# Elastic constant C12, minimum optical phonon frequency, transverse speed of sound and formation energy for crystals that contain nitrogen

The table lists 9 crystals that contain nitrogen with their elastic constant C12, minimum optical phonon frequency, transverse speed of sound and formation energy, calculated with SevenNet-0 in SevenNet 0.13.0.

```json
[
  {"crystal": "SrCaNF", "structure": "R3m", "C12 (GPa)": 45, "min. optical phonon at Γ (cm⁻¹)": 116, "transverse speed of sound (km/s)": 2.6, "formation energy (eV/atom)": -1.958},
  {"crystal": "Hf3Ge3N8", "structure": "R3", "C12 (GPa)": 118, "min. optical phonon at Γ (cm⁻¹)": 76, "transverse speed of sound (km/s)": 2.3, "formation energy (eV/atom)": -0.727},
  {"crystal": "ZnSiN2", "structure": "P-6m2", "C12 (GPa)": 171, "min. optical phonon at Γ (cm⁻¹)": -375, "transverse speed of sound (km/s)": 3.2, "formation energy (eV/atom)": -0.069},
  {"crystal": "HfWN", "structure": "P3m1", "C12 (GPa)": 191, "min. optical phonon at Γ (cm⁻¹)": 86, "transverse speed of sound (km/s)": 2.2, "formation energy (eV/atom)": -0.762},
  {"crystal": "Ti2MoN3", "structure": "P-3m1", "C12 (GPa)": 211, "min. optical phonon at Γ (cm⁻¹)": 97, "transverse speed of sound (km/s)": 3.7, "formation energy (eV/atom)": -1.264},
  {"crystal": "ZrMo3N4", "structure": "P-3m1", "C12 (GPa)": 235, "min. optical phonon at Γ (cm⁻¹)": 74, "transverse speed of sound (km/s)": 3.7, "formation energy (eV/atom)": -0.675},
  {"crystal": "Zr3HfN4", "structure": "P4/mmm", "C12 (GPa)": 242, "min. optical phonon at Γ (cm⁻¹)": 66, "transverse speed of sound (km/s)": 3.4, "formation energy (eV/atom)": -1.728},
  {"crystal": "ZrTiMoN3", "structure": "I4mm", "C12 (GPa)": 278, "min. optical phonon at Γ (cm⁻¹)": 54, "transverse speed of sound (km/s)": 3.1, "formation energy (eV/atom)": -1.171},
  {"crystal": "VW7N8", "structure": "P3m1", "C12 (GPa)": 308, "min. optical phonon at Γ (cm⁻¹)": 38, "transverse speed of sound (km/s)": 2.9, "formation energy (eV/atom)": -0.382}
]
```

As a rule, the minimum optical phonon frequency falls as the formation energy rises in this table. Against the tendency, the minimum optical phonon frequency of HfWN is higher than that of Zr3HfN4 (86 cm⁻¹ against 66 cm⁻¹), although HfWN has the higher formation energy (-0.762 eV/atom against -1.728 eV/atom). The formation energy of ZnSiN2, -0.069 eV/atom, is the highest formation energy in the table. At the other end stands SrCaNF with -1.958 eV/atom. Negative entries in the table of phonon frequencies denote imaginary frequencies. Where they occur, the structure is not stable in this form.